## Calculated volume per atom and density of crystals that contain aluminium

Here you find 9 crystals that contain aluminium with their volume per atom and density, each calculated with r2SCAN in VASP.

| crystal | structure | volume per atom (Å³) | density (g/cm³) |
|---|---|---|---|
| Nb6AlSb | F4_132 | 17.9 | 8.17 |
| AlGaTe3 | C2/m | 29.1 | 5.46 |
| AlW2Mo | Imm2 | 15.5 | 13.12 |
| ScAlSi2O7 | C2 | 10.4 | 3.47 |
| AlGa2BN4 | Pm | 9.7 | 5.01 |
| CaHfAl2O6 | R32 | 9.8 | 6.27 |
| NbAl3 | Cu3Au type | 15.6 | 4.61 |
| Mg3AlSi8 | R-3m | 18.7 | 2.40 |
| MgAlGaSe4 | R3m | 23.9 | 4.33 |

The density and the volume per atom show no clear relation in this table. Density equals the mean atomic mass divided by the volume per atom. With the mass in u and the volume in Å³, multiply by 1.6605 to get g/cm³. AlGaTe3 has the largest volume per atom in the table, 29.1 Å³, and AlGa2BN4 has the smallest, 9.7 Å³. The 3 crystals that contain gallium have a mean volume per atom of 20.9 Å³. The others average 14.7 Å³.